## Maximum atomic spin moment, density of states near the Fermi level and degree of spin polarisation near the Fermi level across crystals of space group P4/mmm

For 16 crystals of space group P4/mmm I calculated the maximum atomic spin moment, density of states near the Fermi level and degree of spin polarisation near the Fermi level with PBE, using VASP, and collected the results in the table below. The crystal structures were relaxed beforehand with PBEsol, not with the method used for these values.

| crystal | max. spin moment of an atom (μB) | DOS within 0.2 eV of the Fermi level (states/eV per atom) | degree of spin polarisation (%) |
|---|---|---|---|
| Ba2TiRuO6 | 0.28 | 0.37 | 10 |
| La2TiNiO6 | 0.37 | 0.18 | 7 |
| Co5Si3Ge2 | 0.60 | 0.59 | 27 |
| Ni8AsC | 0.69 | 1.35 | 38 |
| TiCo6AgC2 | 0.98 | 0.76 | 55 |
| Sr2TiCoO6 | 1.03 | 0.44 | 87 |
| Ce2TiAlO6 | 1.13 | 1.24 | 99 |
| AlCoNi6 | 1.78 | 1.13 | 61 |
| SrFeCO2 | 2.04 | 0.36 | 2 |
| Fe2Ni2N | 2.39 | 0.96 | 59 |
| MnGa | 2.46 | 0.46 | 26 |
| Sr2VFeO6 | 2.63 | 0.27 | 33 |
| Sr2TiFeO6 | 2.71 | 0.19 | 55 |
| Mn3Zn4Fe | 2.84 | 0.62 | 41 |
| TaFeSn2O6 | 2.89 | 0.34 | 56 |
| Mn3Zn4W | 3.12 | 0.53 | 11 |

In this table I can't see any clear relation between maximum atomic spin moment and degree of spin polarisation near the Fermi level. If you take the 6 entries that contain iron, their maximum atomic spin moment averages 2.58 μB. For the others the average is 1.24 μB.